Calculations with PET-MAD-S 1.6+D3(BJ) in UPET 0.3.1 were made for 8 crystals that contain indium, and the formation energy, bulk modulus and Debye temperature obtained from them are listed below.

| crystal | formation energy (eV/atom) | bulk modulus (GPa) | elastic Debye temperature (K) |
|---|---|---|---|
| Sc2InN3 (P-3m1) | -1.539 | 201.1 | 696.71 |
| InAs (wurtzite) | -0.362 | 58.2 | 236.52 |
| Sc2In2Sb3F3 (C2) | -1.703 | 40.7 | 162.19 |
| LiIn3P2Te2 (P-4m2) | -0.558 | 42.2 | 216.50 |
| Ga3In3Sb2As4 (Cm) | -0.307 | 56.0 | 253.76 |
| YInN2 (R3m) | -0.916 | 121.3 | 330.01 |
| AlGaIn4As6 (Cm) | -0.410 | 60.6 | 264.40 |
| GaIn5Sb6 (P-4m2) | -0.199 | 45.3 | 205.90 |

- As a tendency, the bulk modulus increased along with the Debye temperature across the table.
- An exception was found in LiIn3P2Te2 and GaIn5Sb6. Although the Debye temperature was higher for LiIn3P2Te2 (216.50 K) than for GaIn5Sb6 (205.90 K), the bulk modulus of LiIn3P2Te2 was lower: 42.2 GPa against 45.3 GPa.
- The highest Debye temperature in the table was that of Sc2InN3, 696.71 K, and the lowest was that of Sc2In2Sb3F3, 162.19 K.